### Computed change in volume per atom, distance to the site's neighbours and substitution energy of selected silicon-doped crystals

For 9 silicon-doped crystals, the change in volume per atom, distance to the site's neighbours and substitution energy were calculated with MACE-MPA-0 using MACE. The results are given in the table.

```
crystal     crystal structure                                                             defect  change in volume (%)  mean distance to neighbours (Å)  substitution energy (eV)
Al2Ga3As5                Imm2                                         Si-doped, cell of 30 atoms                 -1.21                             2.42                      0.78
Cu3AsS4                Pmn2_1                                         Si-doped, cell of 32 atoms                 -1.00                             2.17                     -1.88
PdGe                     Pnma                                         Si-doped, cell of 32 atoms                 -0.71                             2.62                     -0.15
Be2AlGaIr4               R-3m                                         Si-doped, cell of 32 atoms                 -0.51                             2.48                      0.03
GaAg3              Cu3Au type                                         Si-doped, cell of 32 atoms                 -0.42                             2.90                      0.85
Al2GaN3                  P3m1                                         Si-doped, cell of 24 atoms                  0.08                             1.81                      1.11
Al4Sb3P                  Pmm2  Si-doped, +2% biaxial strain in the (001) plane, cell of 32 atoms                  0.63                             2.49                      1.42
ScN                    I4/mmm  Si-doped, −3% biaxial strain in the (001) plane, cell of 32 atoms                  1.94                             2.41                      7.25
Ga4PN3                  P-43m                                         Si-doped, cell of 32 atoms                  3.22                             2.36                      1.92
```

With 7.25 eV, the substitution energy of Si-doped ScN is the highest in the set. With -1.88 eV, that of Si-doped Cu3AsS4 is the lowest. A larger change in volume per atom is mostly accompanied by a higher substitution energy in this table. One deviation concerns Si-doped PdGe and Si-doped Al2Ga3As5: with -0.71 % against -1.21 %, Si-doped PdGe has the larger change in volume per atom, yet its substitution energy, -0.15 eV, is lower than the 0.78 eV of Si-doped Al2Ga3As5. For the 3 crystals that contain nitrogen, the mean substitution energy is 3.43 eV. For the remaining crystals it is 0.18 eV.

Only neutral defects are considered, with the pure elements as reservoirs for the exchanged atoms.